Crystals that contain indium: density and mean nearest-neighbour distance

Table entries give the density and mean nearest-neighbour distance for 9 crystals that contain indium. These values come from PBE calculations carried out in VASP. Unlike the other columns, the mean atomic mass comes from the formula alone.

\begin{tabular}{lrrrr}
\hline
crystal & structure & density (g/cm³) & mean atomic mass (u) & mean nearest-neighbour distance (Å) \\
\hline
TaIn & CsCl type & 12.466 & 148 & 2.95 \\
ScTaInC & P3m1 & 8.631 & 88 & 2.44 \\
InGe2N & P6\_3/mmc & 6.482 & 69 & 2.47 \\
GaInSbAs & Cm & 5.306 & 95 & 2.60 \\
In2CdTe2Se2 & C2 & 5.277 & 108 & 2.71 \\
GaIn2Sb2P & Cm & 5.178 & 96 & 2.57 \\
YInSeO & Pmm2 & 4.336 & 75 & 2.48 \\
Sr2Ca2InBi & Pmm2 & 4.239 & 97 & 3.33 \\
Al3InAs4 & Pm & 4.130 & 62 & 2.50 \\
\hline
\end{tabular}

Crystals with a larger mean nearest-neighbour distance tend to have a higher mean atomic mass as well. The tendency does not hold for Al3InAs4 and ScTaInC: Al3InAs4 has the larger mean nearest-neighbour distance, 2.50 Å against 2.44 Å, but a lower mean atomic mass, 62 u against 88 u. The mean nearest-neighbour distance ranges from 2.44 Å for ScTaInC to 3.33 Å for Sr2Ca2InBi.

PBE usually gives volumes slightly larger than measured ones. The calculated densities are therefore slightly too low.